The table lists the calculated volume per atom, band gap and density of 6 crystals of space group P-4m2, obtained with revPBE+D3 in SIESTA.

```
crystal  volume per atom (Å³)  band gap (eV)  density (g/cm³)
ZnCdO2                 14.613          0.215             5.96
ZnHgSe2                25.099          0.310             7.01
ZnPbTe2                37.844          0.575             5.79
ZnCdTe2                31.886          1.098             5.64
MgZnTe2                31.245          1.860             4.58
Zn2SeS                 20.842          1.998             4.82
```

A higher density tends to go with a smaller band gap. Although the density of ZnHgSe2 is higher than that of ZnCdO2 (7.01 g/cm³ against 5.96 g/cm³), its band gap is larger (0.310 eV against 0.215 eV). Of the crystals listed, ZnHgSe2 has the highest density (7.01 g/cm³) and MgZnTe2 the lowest density (4.58 g/cm³). Calculated with revPBE+D3, band gaps usually fall below the measured values.